The table lists the minimum optical phonon frequency and c-axis Drude plasma energy of 7 crystals of space group R-3m that contain nitrogen, calculated with r2SCAN in the unnamed plane-wave code.

```
crystal  min. optical phonon at Γ (cm⁻¹)  c-axis Drude plasma energy (eV)
Mg2Ni3N                             -305                             5.39
Sr2N                                 102                             0.96
ScHfN2                               183                             6.81
Al2PN                                197                             4.17
ScZrN2                               199                             6.32
ScVN2                                206                             3.13
ScTiN2                               223                             5.60
```

ScHfN2 has the highest c-axis Drude plasma energy (6.81 eV) and Sr2N the lowest (0.96 eV). A clear trend of the c-axis Drude plasma energy with the minimum optical phonon frequency is not found for these crystals. In the series ScTiN2 5.60 eV, ScZrN2 6.32 eV, ScHfN2 6.81 eV, one element is replaced by the next one down its group, and the c-axis Drude plasma energy increases at every step.

In the table of phonon frequencies, a negative value denotes an imaginary frequency. An imaginary frequency indicates that the structure is not stable in this form.